### Table of lattice parameter a and density for crystals of space group Imma that contain oxygen

The table below lists the lattice parameter a and density of 7 crystals of space group Imma that contain oxygen, calculated with PET-MAD-S 1.6 in UPET. Note on the columns: the mean atomic mass is obtained from the formula, not from the calculations.

```
crystal   a (Å)  density (g/cm³)  mean atomic mass (u)
LaGaO3   5.4840              7.2                  51.3
LaAlO3   5.3431              6.6                  42.8
Mg2HfO4  6.0435              5.9                  41.6
CoSbO4   5.6363              5.6                  40.8
SrZrO3   5.8187              5.4                  45.4
Mg2ZrO4  6.0587              4.1                  29.1
Mg2TiO4  5.9348              3.6                  22.9
```

- Reading down the lattice parameter a column, the largest value is that of Mg2ZrO4, 6.0587 Å, and the smallest value is that of LaAlO3, 5.3431 Å.
- The lattice parameter a and the density tend to run in opposite directions: where the lattice parameter a is larger, the density is usually lower.
- Compare Mg2HfO4 and SrZrO3: the lattice parameter a is 6.0435 Å for Mg2HfO4 and 5.8187 Å for SrZrO3, so Mg2HfO4 has the larger lattice parameter a. Its density, however, is higher: 5.9 g/cm³ against 5.4 g/cm³.
- In the series Mg2TiO4 5.9348 Å, Mg2ZrO4 6.0587 Å, Mg2HfO4 6.0435 Å, one element moves down a group of the periodic table, but the lattice parameter a does not change in one direction throughout.